For 16 crystals of space group P4/mmm, the maximum zone-centre phonon frequency without LO shift, density and minimum optical phonon frequency were calculated in UPET with PET-MAD-S 1.6. The results are tabulated here. Unlike the other columns, the mean atomic mass follows directly from the formula.

```
crystal     mean atomic mass (u)  max. phonon at Γ, no LO shift (cm⁻¹)  density (g/cm³)  min. optical phonon at Γ (cm⁻¹)
Rb2Sn2H5Br                    49                               1129.42             3.75                          -1202.9
K2SnPbH6                      41                                960.25             3.94                          -1005.8
MgCdS2                        50                                283.17             4.36                             89.8
Ti4Al5Ag                      43                                328.12             4.48                             62.1
CsRbPb2I6                    139                                122.86             4.55                            -29.3
NaAgF2                        42                                288.70             4.99                             80.8
LaYNi2S6                      54                                431.32             4.99                           -102.0
K2TaNbO6                      45                                730.08             5.82                           -186.5
CaAg2IN                       79                                406.51             6.45                             67.4
ZrNbC2                        52                                600.54             7.15                            192.9
VInPb2O6                      68                                776.98             8.62                           -468.1
NiCu                          61                                289.75             9.36                            210.6
NbMo3                         95                                227.95             9.75                            135.1
YHfRu2                       117                                210.15            10.63                             82.9
TaW2Mo3                      139                                237.60            14.31                             84.2
AuPd                         152                                180.67            15.44                            129.4
```

In most cases, the mean atomic mass is higher where the density is higher. One case against the trend: for NiCu the density is 9.36 g/cm³ and the mean atomic mass is 61 u, for CsRbPb2I6 the density is 4.55 g/cm³ and the mean atomic mass is 139 u. The higher density here comes with the lower mean atomic mass. Volume per atom 50.870 Å³ for CsRbPb2I6, 10.839 Å³ for NiCu. This difference accounts for the lower density of CsRbPb2I6, whose atoms are heavier. The highest density belongs to AuPd, at 15.44 g/cm³. The lowest density belongs to Rb2Sn2H5Br, at 3.75 g/cm³. The density of Ti4Al5Ag and of CsRbPb2I6 is almost equal, 4.48 g/cm³ against 4.55 g/cm³. The mean atomic mass is not: 43 u against 139 u.

Phonon frequencies in the table that are negative are imaginary frequencies. Where one appears, the structure is unstable as given.